Calculated electron affinity and ionisation energy of sheets that contain sulfur

The electron affinity and ionisation energy reported here for 12 sheets that contain sulfur are calculated values. They were obtained with GPAW, using PBE0@PBE. Prior to these calculations, all structures had been relaxed with rev-vdW-DF2.

| crystal | form | electron affinity (eV) | ionisation energy (eV) |
|---|---|---|---|
| PtSnS4 | 2 layers | 4.522 | 7.0 |
| ZrSeS | 4 layers | 4.514 | 6.6 |
| SnPS3 | 2 layers | 3.545 | 6.4 |
| WMoS4 | single layer | 3.386 | 6.4 |
| MoS2 | 3 layers | 3.629 | 5.9 |
| WS2 | 4 layers | 3.445 | 5.7 |
| GeS | 3 layers | 2.980 | 5.6 |
| GeSnS2 | single layer | 3.333 | 5.4 |
| W2SeS3 | 4 layers | 3.185 | 5.4 |
| GeSnSeS | 2 layers | 3.305 | 5.2 |
| Ge2SeS | 3 layers | 3.070 | 5.2 |
| Sn2SeS | 2 layers | 3.160 | 4.8 |

Where the electron affinity is larger, the ionisation energy is mostly higher too. One deviation from the trend is found when GeSnSeS is compared with GeS: with a larger electron affinity (3.305 eV against 2.980 eV), GeSnSeS nevertheless has an ionisation energy that is lower (5.2 eV against 5.6 eV).